Computed minimum direct gap and formation energy for a set of crystals of space group R-3

We compute the minimum direct gap and formation energy of 11 crystals of space group R-3 with PBEsol, using Quantum ESPRESSO, and collect the results in the table below. The mean atomic mass does not come from the calculations but follows directly from the formula.

```
crystal    mean atomic mass (u)  minimum direct gap (eV)  formation energy (eV/atom)
YCu3Te3                      95                    0.972                     -0.4759
YCu3Se3                      74                    0.938                     -0.7445
La2SnPbO6                    70                    2.863                     -2.4359
YCu3S3                       54                    1.343                     -0.9195
NbCuO3                       41                    1.197                     -1.9269
Li6InAuS4                    40                    1.415                     -0.8636
Mg3FeS8                      32                    0.811                     -0.8330
Li2MoGeO6                    28                    2.574                     -1.9749
Na2MoSiO6                    27                    1.546                     -2.2297
Li2NbVO6                     25                    1.418                     -2.4403
Li8HfO6                      22                    5.676                     -2.2960
```

The minimum direct gap and the formation energy run in opposite directions: where the minimum direct gap is larger, the formation energy is usually lower. One exception is YCu3Te3: its minimum direct gap is larger than that of Mg3FeS8 (0.972 eV against 0.811 eV), yet its formation energy is higher (-0.4759 eV/atom against -0.8330 eV/atom).